# Computed band gap and effective hole mass of crystals that contain selenium

Here we turn to 15 crystals that contain selenium. Their band gap and effective hole mass, as listed in the table, come from calculations with PBE performed in GPAW.

| crystal | structure | band gap (eV) | hole mass (mₑ) |
|---|---|---|---|
| CaHgSnSe3 | P-6 | 0.358 | 0.8 |
| AlGaCu2Se4 | I-4 | 0.379 | 0.2 |
| CsReSe4 | I4_1/amd | 0.577 | 0.7 |
| InTlSe2 | I4/mcm | 0.699 | 0.5 |
| Ga4Te2SeS | Pm | 0.813 | 0.8 |
| Cs5AgSe2S | Cm | 0.869 | 2.3 |
| ZnHg2Se3 | C2 | 1.023 | 1.1 |
| Rb2Se5 | P2_12_12_1 | 1.051 | 1.5 |
| Ga2SeS | Pmn2_1 | 1.239 | 0.8 |
| Mg2Pb4SeS5 | P3m1 | 1.292 | 1.2 |
| CaPbSe2 | R-3m | 1.369 | 0.3 |
| LiInTeSe | I2_12_12_1 | 1.438 | 0.4 |
| Li2ZnSnSe4 | I-4 | 1.499 | 0.4 |
| Na2ZnSe2 | Ibam | 1.811 | 0.5 |
| Na2Li2TeSe | R3m | 2.123 | 0.6 |

Of the crystals listed, Cs5AgSe2S has the largest effective hole mass, at 2.3 mₑ, and AlGaCu2Se4 the smallest, at 0.2 mₑ. The band gap gives little indication of the effective hole mass here. Splitting the table, one finds a mean effective hole mass of 1.3 mₑ among the 4 crystals that contain sulfur and of 0.6 mₑ among the others.

It should be kept in mind that calculations like these cannot tell whether all of the crystals can be made. Several exist only on paper.